## Computed density and volume per atom of crystals that contain silicon

We calculated the density and volume per atom of 12 crystals that contain silicon with r2SCAN in VASP. The table gives the values. The mean atomic mass was derived from the formula of each crystal rather than calculated.

| crystal | density (g/cm³) | mean atomic mass (u) | volume per atom (Å³) |
|---|---|---|---|
| PdIr3SiGe (Pmma) | 15.1 | 130.6 | 14.32 |
| Ni3Pt5Si6Ge2 (Pm) | 10.7 | 91.6 | 14.24 |
| TiTa2NbSi4 (Pmm2) | 8.2 | 76.9 | 15.58 |
| TiTaSi2 (P-6m2) | 7.7 | 71.2 | 15.37 |
| AuSi4 (Ccce) | 6.3 | 61.9 | 16.24 |
| HfTiV2Si8 (Cm) | 5.4 | 46.1 | 14.08 |
| CoNi2RuSi8 (R-3m) | 5.2 | 41.8 | 13.25 |
| HfTi7Si8 (Pm) | 5.1 | 46.1 | 15.05 |
| TiSi3O8 (Pmmm) | 4.2 | 21.7 | 8.49 |
| Si3Ge (Cmcm) | 3.1 | 39.2 | 20.69 |
| Si7C9 (P3m1) | 3.1 | 19.0 | 10.25 |
| Mg7CdSi4 (P-43m) | 2.6 | 32.9 | 21.14 |

The volume per atom ranged from 8.49 Å³ for TiSi3O8 to 21.14 Å³ for Mg7CdSi4, so these two crystals had the smallest and the largest volume per atom in the set. Comparing the mean atomic mass with the volume per atom gave no clear pattern for the crystals in the table.